**Tantalum-doped crystals and their computed distance to the site's neighbours, density of states near the Fermi level, substitution energy and change in volume per atom**

Here we have 14 tantalum-doped crystals. Their distance to the site's neighbours, density of states near the Fermi level, substitution energy and change in volume per atom were computed with r2SCAN, using the unnamed code.

| crystal | crystal structure | defect | mean distance to neighbours (Å) | DOS within 0.4 eV of the Fermi level (states/eV per atom) | substitution energy (eV) | change in volume (%) |
|---|---|---|---|---|---|---|
| ReMoO6 | P4mm | Ta-doped, cell of 32 atoms | 1.9772 | 0.154 | −2.8 | 1.563 |
| ReO3 | P6_322 | Ta-doped, +1.5% biaxial strain in the (0001) plane, cell of 24 atoms | 1.9751 | 0.246 | −4.1 | 1.493 |
| MoSi2 | I4/mmm | Ta-doped, cell of 27 atoms | 2.6304 | 0.174 | 0.5 | 0.915 |
| Ru | hcp | Ta-doped, cell of 36 atoms | 2.7086 | 0.791 | −0.7 | 0.858 |
| Ir | fcc | Ta-doped, cell of 27 atoms | 2.7034 | 0.822 | −2.7 | 0.723 |
| WMo7N8 | Pmm2 | Ta-doped, cell of 32 atoms | 2.2237 | 0.358 | −1.3 | 0.458 |
| TiAu2 | I4/mmm | Ta-doped, cell of 27 atoms | 2.8337 | 0.498 | 1.4 | 0.410 |
| TiCr2 | cubic Laves | Ta-doped, cell of 24 atoms | 2.8700 | 0.564 | −0.3 | 0.383 |
| WB2 | P6_3/mmc | Ta-doped, cell of 48 atoms | 2.3567 | 0.251 | −1.2 | 0.342 |
| Ti3Au | Pm-3n | Ta-doped, cell of 32 atoms | 2.9642 | 0.949 | 0.3 | 0.266 |
| Au5Sn | R32 | Ta-doped, cell of 24 atoms | 2.9228 | 0.334 | 0.5 | 0.109 |
| NbN | WC type | Ta-doped, cell of 36 atoms | 2.2159 | 0.119 | 0.0 | −0.032 |
| HfSi | Pnma | Ta-doped, cell of 32 atoms | 2.7132 | 0.261 | 0.8 | −0.820 |
| ZrHfH4 | Imma | Ta-doped, cell of 24 atoms | 1.9749 | 0.248 | 1.8 | −2.286 |

The density of states near the Fermi level and the distance to the site's neighbours tend to go up together: where the density of states near the Fermi level is higher, the distance to the site's neighbours is mostly larger as well. The tendency does not hold for Ta-doped Ir and Ta-doped Au5Sn. The density of states near the Fermi level is 0.822 states/eV per atom for Ta-doped Ir and 0.334 states/eV per atom for Ta-doped Au5Sn, while the distance to the site's neighbours is 2.7034 Å and 2.9228 Å respectively, so the distance to the site's neighbours of Ta-doped Ir is smaller. A further counterexample: Ta-doped ZrHfH4 has a higher density of states near the Fermi level than Ta-doped NbN, 0.248 states/eV per atom compared with 0.119 states/eV per atom, and still its distance to the site's neighbours (1.9749 Å) is smaller than that of Ta-doped NbN (2.2159 Å). Looking at the density of states near the Fermi level, Ta-doped Ti3Au sits at the top with 0.949 states/eV per atom, while Ta-doped NbN is at the bottom with 0.119 states/eV per atom. If we split the table, the 3 crystals that contain titanium average 0.670 states/eV per atom in density of states near the Fermi level, the remaining ones 0.342 states/eV per atom.

All defects here are neutral. Their energies refer to atoms exchanged with the pure elements.